Computed mean nearest-neighbour distance, density of states near the Fermi level, density and formation energy of selected crystals of space group P4/nmm

The mean nearest-neighbour distance, density of states near the Fermi level, density and formation energy of 16 crystals of space group P4/nmm were computed with VASP, using AM05, and are shown in the following table.

| crystal | mean nearest-neighbour distance (Å) | DOS within 0.2 eV of the Fermi level (states/eV per atom) | density (g/cm³) | formation energy (eV/atom) |
|---|---|---|---|---|
| BaMgGe | 3.0336 | 0.1 | 4.6 | -0.541 |
| BaMgSi | 3.0071 | 0.1 | 3.8 | -0.400 |
| NiPdGe | 2.3859 | 0.2 | 9.9 | -0.521 |
| CaZn2Ge2 | 2.6282 | 0.2 | 5.6 | -0.347 |
| CaZn2Si2 | 2.5696 | 0.2 | 4.3 | -0.291 |
| CaZn2Pb2 | 2.8791 | 0.3 | 7.7 | -0.091 |
| CaZn2Ga2 | 2.6265 | 0.3 | 5.6 | -0.344 |
| ThSbSe | 2.9978 | 0.4 | 9.3 | -1.287 |
| ThBiTe | 3.2148 | 0.5 | 10.4 | -0.923 |
| ThSbTe | 3.1812 | 0.5 | 9.2 | -1.056 |
| WMo | 2.7153 | 0.5 | 15.0 | -0.006 |
| TaMo | 2.7423 | 0.6 | 14.1 | -0.132 |
| AgMo | 2.6658 | 0.8 | 10.5 | 0.423 |
| TiPdGe | 2.5616 | 0.8 | 8.1 | -0.478 |
| NiIrGe | 2.3906 | 0.9 | 13.8 | -0.195 |
| FeRu | 2.4882 | 1.1 | 10.8 | 0.111 |

The density ranges from 3.8 g/cm³ for BaMgSi to 15.0 g/cm³ for WMo. Crystals with a higher density mostly have a higher density of states near the Fermi level as well. Compare ThBiTe with TiPdGe. The density of ThBiTe is higher (10.4 g/cm³ against 8.1 g/cm³), while its density of states near the Fermi level is lower (0.5 states/eV per atom against 0.8 states/eV per atom), contrary to the tendency. The mean density is 13.2 g/cm³ for the 3 crystals that contain molybdenum and 7.9 g/cm³ for all others.